The density and volume per atom of 10 crystals of two elements were calculated with AM05, using SIESTA 5.4.2, and are collected in the table.

| crystal | structure | density (g/cm³) | volume per atom (Å³) |
|---|---|---|---|
| SrCl2 | fluorite | 3.101 | 28.30 |
| CdS | zinc blende | 5.376 | 22.31 |
| Li2Se | antifluorite | 2.848 | 18.05 |
| TiRh | CsCl type | 8.663 | 14.45 |
| KF | rock salt | 2.529 | 19.07 |
| GaP | wurtzite | 4.132 | 20.24 |
| LiCl | rock salt | 2.086 | 16.87 |
| TiO2 | I4_1/amd | 3.857 | 11.46 |
| SnAs | rock salt | 6.649 | 24.18 |
| SnSe | Pnma | 6.072 | 27.03 |

Within the present data, the volume per atom gives no clear indication of the density. Density is obtained as the ratio of mean atomic mass to volume per atom. Expressing the mass in u and the volume in Å³, a factor of 1.6605 yields g/cm³. The smallest volume per atom in the table is that of TiO2 (11.46 Å³), and the largest volume per atom is that of SrCl2 (28.30 Å³).